**Net spin moment per atom and mean nearest-neighbour distance for a set of single layers**

The table below lists the net spin moment per atom and mean nearest-neighbour distance of 6 single layers, calculated with PBEsol in VASP.

| crystal | net moment per atom (μB) | mean nearest-neighbour distance (Å) |
|---|---|---|
| MnBi2Te4 | 0.71 | 2.957 |
| MnCdBrCl3 | 0.83 | 2.566 |
| HfVSe4 | 0.19 | 2.536 |
| VPtSe4 | 0.19 | 2.496 |
| Mn2AsPSe6 | 0.80 | 2.381 |
| CrCoCl6 | 0.38 | 2.236 |

Knowing the net spin moment per atom of one of these crystals doesn't tell you much about its mean nearest-neighbour distance. The smallest mean nearest-neighbour distance belongs to CrCoCl6, at 2.236 Å. The largest belongs to MnBi2Te4, at 2.957 Å.